## Results for crystals that contain aluminium: effective hole mass and volume per atom

Below are 10 crystals that contain aluminium with their effective hole mass and volume per atom, each calculated with PBE using GPAW.

```
crystal,structure,hole mass (mₑ),volume per atom (Å³)
Al3InO6,R3,2.172,9.78
Al2TeO6,P4_2/mnm,1.337,9.96
CaHfAl2O6,R32,0.924,10.14
AlGa2N3,I-4m2,0.428,11.67
AlTlH4,C2/c,0.501,11.97
Al2AsP,P2_1/m,0.272,22.97
Li2Al2Se3S,Pm,0.774,23.03
Al2GaAs3,Cmc2_1,0.207,23.71
Al2Ga2InAs5,Cm,0.102,24.80
Al2SbP,R3m,0.223,25.22
```

A larger volume per atom generally goes along with a smaller effective hole mass in this table, although the trend is not strict. Compared with AlGa2N3, Li2Al2Se3S has a larger volume per atom (23.03 Å³ against 11.67 Å³) and still an effective hole mass that is larger (0.774 mₑ against 0.428 mₑ).